Computed maximum atomic spin moment and defect formation energy of tantalum vacancies

We calculate the maximum atomic spin moment and defect formation energy of 13 tantalum vacancies with PBEsol in the unnamed plane-wave code and collect the values in the table below.

```
crystal     crystal structure                                                               defect  max. spin moment of an atom (μB)  defect formation energy (eV)
TaCo4Ir                 F-43m                                         Ta vacancy, cell of 23 atoms                               1.5                           4.8
TaCo3              Cu3Au type                                         Ta vacancy, cell of 31 atoms                               1.1                           3.7
KLiTa2O6                   R3                           Ta vacancy (site 1 of 2), cell of 29 atoms                               1.0                          16.7
ScZrTaO6               P4_2nm                                         Ta vacancy, cell of 35 atoms                               1.0                          18.1
ScHfTaO6               P4_2nm                                         Ta vacancy, cell of 35 atoms                               0.9                          18.3
NaLiTaNbO6                 R3                                         Ta vacancy, cell of 39 atoms                               0.9                          17.3
MgTa2O6                Pmn2_1                                         Ta vacancy, cell of 35 atoms                               0.9                          17.9
SrTaNO2                  C2/m                           Ta vacancy (site 2 of 3), cell of 39 atoms                               0.8                          14.5
TaCo2                    R-3m  Ta vacancy, +1% biaxial strain in the (111) plane, cell of 23 atoms                               0.6                           2.3
Ba2TaAlO6               Fm-3m                                         Ta vacancy, cell of 39 atoms                               0.4                          17.2
Li3TaO4                Pmn2_1                                         Ta vacancy, cell of 31 atoms                               0.3                          13.8
LiTa2AgO6                  R3                           Ta vacancy (site 2 of 2), cell of 39 atoms                               0.3                          13.2
SrTa2O6                P4/mmm                                         Ta vacancy, cell of 35 atoms                               0.3                          14.8
```

Of all entries, the Ta vacancy in ScHfTaO6 reaches the highest defect formation energy (18.3 eV), while the Ta vacancy in TaCo2 stays at the lowest (2.3 eV). Sorting by the defect formation energy leaves the maximum atomic spin moment without any clear pattern. The defect formation energy barely separates the Ta vacancy in NaLiTaNbO6 (17.3 eV) from the Ta vacancy in Ba2TaAlO6 (17.2 eV), while the maximum atomic spin moment does: 0.9 μB against 0.4 μB. We split the table: the 10 crystals that contain oxygen average 16.2 eV in defect formation energy, the others 3.6 eV.

All defects here are neutral. Their energies assume that atoms are exchanged with the pure elements.